# Table of mean nearest-neighbour distance and surface energy for films that contain palladium

The values of mean nearest-neighbour distance and surface energy in this table are calculated, not measured. They come from MACE-MPA-0 runs in MACE 0.3.16 for 13 films that contain palladium.

| crystal | crystal structure | film | mean nearest-neighbour distance (Å) | surface energy (J/m²) |
|---|---|---|---|---|
| SrPd2BiP(110) | I4mm | 4.4 Å | 2.57 | 0.532 |
| InPdSn(11-20) | P3m1 | 3.4 Å | 2.66 | 0.561 |
| AgAu2Pd(11-20) | P-6m2 | 7.2 Å | 2.79 | 1.017 |
| Pd2SiGe(001) | P2_1/m | 12.6 Å | 2.47 | 1.048 |
| MgPd(110) | CsCl type | 11.3 Å | 2.72 | 1.070 |
| PdSi(001) | P4/nmm | 5.0 Å | 2.46 | 1.146 |
| Pd3P(010) | Pnma | 3.7 Å | 2.30 | 1.183 |
| MnPdGe(10-10) | P-62m | 16.2 Å | 2.58 | 1.245 |
| PdGe(100) | Pnma | 11.7 Å | 2.53 | 1.269 |
| NiPdPt2(110) | Pmmm | 6.7 Å | 2.67 | 1.508 |
| PdPt(110) | P4/mmm | 5.8 Å | 2.75 | 1.809 |
| Pd2Pt3(001) | C2/m | 8.7 Å | 2.73 | 1.905 |
| Hf3CoPd2Ge3(010) | Amm2 | 11.8 Å | 2.57 | 1.954 |

In this set, the mean nearest-neighbour distance does not follow the surface energy in any clear way. The highest surface energy here is 1.954 J/m², for Hf3CoPd2Ge3(010). The lowest is 0.532 J/m², for SrPd2BiP(110). Averaged over the 3 crystals that contain platinum, the surface energy is 1.741 J/m². Averaged over all others, it is 1.103 J/m².